Calculated minimum direct gap and mean nearest-neighbour distance for crystals that contain oxygen

This table covers 11 crystals that contain oxygen. For each crystal it gives minimum direct gap and mean nearest-neighbour distance. The values come from LDA calculations run in SIESTA.

| crystal | structure | minimum direct gap (eV) | mean nearest-neighbour distance (Å) |
|---|---|---|---|
| ZrWO5 | Pm | 0.77 | 1.8860 |
| MgTiO3 | R-3 | 3.66 | 1.8905 |
| TiSiO4 | P-6m2 | 4.00 | 1.6596 |
| ZnSO4 | F-43m | 5.09 | 1.5395 |
| Ba2ZrTiO6 | Fm-3m | 2.32 | 2.1542 |
| Sc2CuAgO4 | P-6m2 | 2.39 | 1.9649 |
| LiTi2AlO6 | P4/mmm | 0.90 | 2.0089 |
| ZrGeO4 | I4_1/a | 3.90 | 1.8421 |
| SrZrO2 | R3m | 0.67 | 2.1220 |
| PbZrO3 | Amm2 | 2.74 | 2.0966 |
| ZnO | P4_2/mnm | 1.05 | 1.9159 |

The data show an inverse tendency. A larger minimum direct gap generally comes with a smaller mean nearest-neighbour distance. The tendency does not hold for every pair. For PbZrO3, the minimum direct gap is larger than for ZrWO5 (2.74 eV and 0.77 eV), but the mean nearest-neighbour distance is larger (2.0966 Å and 1.8860 Å). The minimum direct gap ranges from 0.67 eV for SrZrO2 to 5.09 eV for ZnSO4.

Not all of these crystals are known to be makeable. Some exist only on paper, and calculations of this kind do not settle the question.